### Density and bulk modulus in a set of crystals of space group P4mm

This table collects calculated density and bulk modulus for 13 crystals of space group P4mm, obtained with MACE-MPA-0 in MACE 0.3.16.

| crystal | density (g/cm³) | bulk modulus (GPa) |
|---|---|---|
| TaCo3Ru3W | 13.04 | 273 |
| CoCu2Pt | 12.32 | 164 |
| FeNi9PdPt | 10.34 | 205 |
| Mn3In2Ru3C2 | 8.97 | 172 |
| NbAlCoRh | 8.36 | 202 |
| AlCoCuRu | 8.32 | 183 |
| Cu4SnAs | 8.06 | 97 |
| AlCoCu2 | 7.41 | 152 |
| CoIr2RuSi8 | 7.17 | 166 |
| BaNi2AsP | 6.19 | 82 |
| SrNbRu2Si2 | 6.11 | 91 |
| CsRbICl | 3.19 | 7 |
| KTi2PC | 2.75 | 49 |

- Crystals with a higher density mostly have a higher bulk modulus as well.
- Compared with NbAlCoRh, CoCu2Pt has a higher density (12.32 g/cm³ against 8.36 g/cm³) but a lower bulk modulus (164 GPa against 202 GPa), which runs against the trend.
- Taking the 6 crystals that contain cobalt separately, their mean density is 9.44 g/cm³, compared with 6.52 g/cm³ for the remaining crystals.
- The density ranges from 2.75 g/cm³ for KTi2PC to 13.04 g/cm³ for TaCo3Ru3W.